Below we give the gap between filled and empty levels, defect formation energy, outward shift of the neighbours and maximum shift of a host atom for 16 point defects in crystals that contain molybdenum, as calculated with r2SCAN+rVV10 in VASP 6.6.1.

| crystal | crystal structure | defect | gap between filled and empty levels (eV) | defect formation energy (eV) | mean outward shift of neighbours (Å) | max. shift of a host atom (Å) |
|---|---|---|---|---|---|---|
| WMoSe4 | C2/m | Mo-on-W antisite, cell of 24 atoms | 1.022 | -0.43 | 0.00 | 0.007 |
| Mo4TeSe5S2 | P3m1 | S-on-Se antisite (site 2 of 5), cell of 36 atoms | 0.098 | -0.46 | -0.04 | 0.042 |
| TaReMo2S8 | Pmm2 | S vacancy (site 2 of 4), cell of 23 atoms | 0.511 | 3.37 | -0.03 | 0.044 |
| Mo2TeSeS2 | P3m1 | Se vacancy (site 2 of 2), cell of 35 atoms | 0.000 | 3.10 | -0.02 | 0.059 |
| MoSeS | P-6m2 | Se vacancy, cell of 23 atoms | 0.397 | 2.89 | -0.05 | 0.061 |
| MoSe2 | P6_3/mmc | Mo-on-Se antisite, cell of 24 atoms | 0.137 | 3.80 | -0.06 | 0.064 |
| WMo3Se8 | Pmm2 | Mo-on-Se antisite (site 4 of 4), cell of 24 atoms | 0.126 | 4.94 | -0.06 | 0.066 |
| Mo4Te4Se3S | Pm | Se vacancy (site 3 of 3), cell of 23 atoms | 0.000 | 3.42 | -0.03 | 0.073 |
| Mo2TeSe2S | P3m1 | S vacancy, cell of 23 atoms | 0.029 | 3.76 | 0.00 | 0.075 |
| WMoTe2Se2 | P3m1 | Te vacancy (next to 3 Mo), cell of 23 atoms | 0.000 | 2.60 | -0.05 | 0.081 |
| WMo3Te8 | Pmm2 | Te vacancy (site 2 of 4), cell of 23 atoms | 0.193 | 3.05 | -0.07 | 0.091 |
| Mo2TeSe3 | P3m1 | Mo-on-Se antisite (site 2 of 3), cell of 24 atoms | 0.000 | 5.06 | -0.11 | 0.117 |
| W3MoTe4Se4 | Pm | Te vacancy (site 1 of 4), cell of 23 atoms | 0.000 | 2.84 | -0.06 | 0.131 |
| MoTeSe | Cm | Te vacancy (site 1 of 4), cell of 23 atoms | 0.339 | 2.39 | -0.08 | 0.151 |
| WMo3Te6Se2 | P3m1 | Mo vacancy (site 1 of 3), cell of 35 atoms | 0.000 | 3.90 | 0.05 | 0.253 |
| WMo3Te5S3 | Cm | Mo vacancy (site 1 of 3), cell of 23 atoms | 0.101 | 3.94 | -0.01 | 0.444 |

The Mo vacancy in WMo3Te6Se2 has the largest outward shift of the neighbours in the table (0.05 Å), and the Mo-on-Se antisite in Mo2TeSe3 has the smallest outward shift of the neighbours (-0.11 Å). No systematic connection between outward shift of the neighbours and maximum shift of a host atom appears in these data. We consider only neutral defects, and their energies use the pure elements as reference for added or removed atoms.